# Minimum optical phonon frequency, elastic constant C12 and elastic constant C13 across crystals of four elements

We calculated minimum optical phonon frequency, elastic constant C12 and elastic constant C13 for 6 crystals of four elements with PBE+D3(BJ), using GPAW. The table gives the results.

| crystal | structure | min. optical phonon at Γ (cm⁻¹) | C12 (GPa) | C13 (GPa) |
|---|---|---|---|---|
| AlBPN | P-6m2 | 51 | 166.6 | 0.16 |
| MgCdPI | P3m1 | 33 | 37.6 | 8.11 |
| ZrHf2Se5S | P3m1 | 20 | 24.1 | 8.92 |
| HfSnSe3S | P3m1 | 25 | 27.7 | 11.80 |
| Ga3InSe3S | P3m1 | 21 | 25.4 | 11.86 |
| Al2GaAs2P | I-4m2 | 78 | 31.2 | 57.81 |

The minimum optical phonon frequency is highest for Al2GaAs2P, at 78 cm⁻¹, and lowest for ZrHf2Se5S, at 20 cm⁻¹. The minimum optical phonon frequency and the elastic constant C12 largely follow each other: a higher minimum optical phonon frequency usually comes with a higher elastic constant C12. An exception: the minimum optical phonon frequency of Al2GaAs2P is higher than that of AlBPN (78 cm⁻¹ against 51 cm⁻¹), whereas its elastic constant C12 is lower (31.2 GPa against 166.6 GPa).

These results say nothing about whether each crystal can be made, and some of them exist only as calculated structures.